The table below lists the band gaps of 7 crystals that contain selenium, calculated with revPBE in VASP 6.6.1. The mean atomic mass listed in the table follows from the formula of each crystal and does not depend on the calculations.

\begin{tabular}{lrrr}
\hline
crystal & structure & band gap (eV) & mean atomic mass (u) \\
\hline
CdSe & wurtzite & 0.79 & 96 \\
Sn3Se & ReO3 type & 0.00 & 109 \\
Pb2Bi2Te2Se3 & P-3m1 & 0.44 & 147 \\
Sn3Se & Cu3Au type & 0.00 & 109 \\
Bi2Se3 & R-3m & 0.31 & 131 \\
CsSe2N & R-3m & 0.00 & 76 \\
SnSe & rock salt & 0.38 & 99 \\
\hline
\end{tabular}

The mean atomic mass does not appear to follow the band gap in any clear way across this table.